Calculated maximum atomic spin moments for crystals that contain arsenic

This entry gives maximum atomic spin moments for 18 crystals that contain arsenic. The values come from PBE calculations in SIESTA 5.4.2. Structures were relaxed with PBEsol before these calculations. The column for mean atomic mass is not computed. It is taken from the chemical formula.

```
crystal        structure  max. spin moment of an atom (μB)  mean atomic mass (u)
Na4ZnCdFe2As4      I-42m                               2.9                 56.76
MnCrNi2As2            Pm                               3.1                 62.36
ZrMn6Al3As3        P-6m2                               2.0                 55.89
LaYCo4Cu4As4          Pm                               1.0                 72.67
CoNiAs2O6           P4mm                               0.7                 36.35
FeAs                Pnma                               1.1                 65.38
VNiAs2            Pmn2_1                               1.0                 64.87
MnCoAs            P4/nmm                               3.2                 62.93
KNaMn2Fe2As4        Cmm2                               1.9                 58.33
BaMnAsP           I4/mmm                               3.1                 74.54
Ba2Mn2As2O      P6_3/mmc                               4.5                 78.63
KMnFeAs2            Cmme                               1.8                 59.95
NaMnFeAs2           Cmme                               2.0                 56.72
NaScMn4As4          C2/m                               2.0                 58.74
MnAs           NiAs type                               2.8                 64.93
KFe2As2           I4/mmm                               0.9                 60.13
KMnIrAs2           I-4m2                               2.4                 87.22
BaCo2As2          I4/mmm                               0.0                 81.01
```

Maximum atomic spin moment ranges from 0.0 μB for BaCo2As2 to 4.5 μB for Ba2Mn2As2O. Maximum atomic spin moment says little about mean atomic mass in this set. No clear pattern shows. Split the table by whether the crystals contain manganese. The 11 that do have a mean maximum atomic spin moment of 2.6 μB. The others average 1.1 μB.